## Computed lattice parameter a, formation energy and density for crystals of space group P3m1 that contain carbon

What we had here were 10 crystals of space group P3m1 that contain carbon, and for each of them we calculated the lattice parameter a, formation energy and density with PET-OMat-S+D3(BJ), using UPET.

| crystal | a (Å) | formation energy (eV/atom) | density (g/cm³) |
|---|---|---|---|
| SiC | 3.072 | -0.3109 | 3.2 |
| Si3GeC4 | 3.110 | -0.1366 | 4.0 |
| Si7SnC8 | 3.130 | -0.1017 | 3.9 |
| GeSiC2 | 3.148 | 0.0329 | 4.7 |
| TiSiC2 | 3.179 | -0.1529 | 3.6 |
| Si3SnC4 | 3.193 | 0.0788 | 4.5 |
| Si3PbC4 | 3.218 | 0.3345 | 5.9 |
| HfSiC2 | 3.300 | -0.1376 | 7.4 |
| SiSnC2 | 3.325 | 0.3725 | 5.4 |
| SiPbC2 | 3.391 | 0.8376 | 7.6 |

Looking down the lattice parameter a column, SiPbC2 came out on top with 3.391 Å, while SiC was at the other end with 3.072 Å. As a tendency rather than a strict rule, the crystals with the higher densities also had the larger lattice parameters a. An exception we marked was Si3GeC4. Its density of 4.0 g/cm³ was higher than the 3.6 g/cm³ of TiSiC2, but its lattice parameter a of 3.110 Å came out smaller than the 3.179 Å of TiSiC2.